This table holds calculated longitudinal speed of sound, minimum optical phonon frequency, elastic constant C12 and band gap for 9 crystals of three elements. The method was LDA, and the program was VASP.

```
crystal	structure	longitudinal speed of sound (km/s)	min. optical phonon at Γ (cm⁻¹)	C12 (GPa)	band gap (eV)
LiZnP	half-Heusler	6.3	246.53	42.57	1.10
HfRhP	half-Heusler	5.2	218.12	163.08	1.13
NaCoO2	R-3m	7.6	211.20	107.18	0.80
ZrPtGe	half-Heusler	4.9	180.20	134.55	1.28
LuYO3	P3m1	5.5	127.74	173.67	4.30
LaScO3	P-6m2	6.4	121.64	111.38	1.38
NaTaO2	P6_3/mmc	6.1	61.58	120.95	1.49
InCuO2	P6_3/mmc	5.5	37.24	84.86	0.52
SrGeS3	cubic perovskite	5.4	-83.95	39.39	0.00
```

A higher elastic constant C12 usually goes with a larger band gap in this table. HfRhP goes against this. Its elastic constant C12 is higher than that of LaScO3 (163.08 GPa against 111.38 GPa). Yet its band gap is smaller (1.13 eV against 1.38 eV). The elastic constant C12 is highest for LuYO3 and lowest for SrGeS3. The two values are 173.67 GPa and 39.39 GPa. A negative frequency in this table stands for an imaginary frequency. An imaginary frequency means that the structure is not stable in this form.